## Calculated energy above the bulk, minimum direct gap and mean nearest-neighbour distance of sheets that contain titanium

This table holds the energy above the bulk, minimum direct gap and mean nearest-neighbour distance of 18 sheets that contain titanium. All values were computed in GPAW at the PBE+D3(BJ) level.

```
crystal             form  energy above the bulk (J/m²)  minimum direct gap (eV)  mean nearest-neighbour distance (Å)
TiCdCl6     single layer                         0.179                      2.1                               2.3966
TiPbCl6     single layer                         0.192                      2.0                               2.4204
TiPbBr6         4 layers                         0.217                      1.2                               2.5847
Zr2HfTiS8   single layer                         0.375                      1.1                               2.4256
TiPbI3Cl3       2 layers                         0.198                      1.1                               2.5955
ZrHfTiS6    single layer                         0.432                      1.1                               2.4699
TiSn4S10        2 layers                         0.372                      1.0                               2.5271
TiAsCl          2 layers                         0.446                      0.8                               2.5056
TiSn2Se2S4  single layer                         0.374                      0.6                               2.5227
ZrTiSeS5    single layer                         0.419                      0.6                               2.3428
TiBrN       single layer                         0.285                      0.6                               2.2022
Hf2TiS6     single layer                         0.420                      0.6                               2.4803
ZrTi2SnS8   single layer                         0.407                      0.5                               2.4497
Zr3TiSe8        2 layers                         0.443                      0.4                               2.5588
HfTiS4      single layer                         0.448                      0.4                               2.4578
HfTiS6          2 layers                         0.439                      0.3                               2.3006
Ti2SeS3         2 layers                         0.530                      0.3                               2.4251
TiS3        single layer                         0.457                      0.3                               2.2548
```

Sorting by minimum direct gap roughly sorts by energy above the bulk as well, but in the opposite direction. This does not hold for ZrHfTiS6 against TiBrN. With 1.1 eV its minimum direct gap is larger than the 0.6 eV of TiBrN, but its energy above the bulk is higher: 0.432 J/m² compared with 0.285 J/m².

The same holds for TiAsCl against ZrTi2SnS8. With 0.8 eV, the minimum direct gap of TiAsCl is larger than that of ZrTi2SnS8 (0.5 eV), and still the energy above the bulk of TiAsCl, 0.446 J/m², is higher than that of ZrTi2SnS8, 0.407 J/m². The energy above the bulk is highest for Ti2SeS3 (0.530 J/m²) and lowest for TiCdCl6 (0.179 J/m²).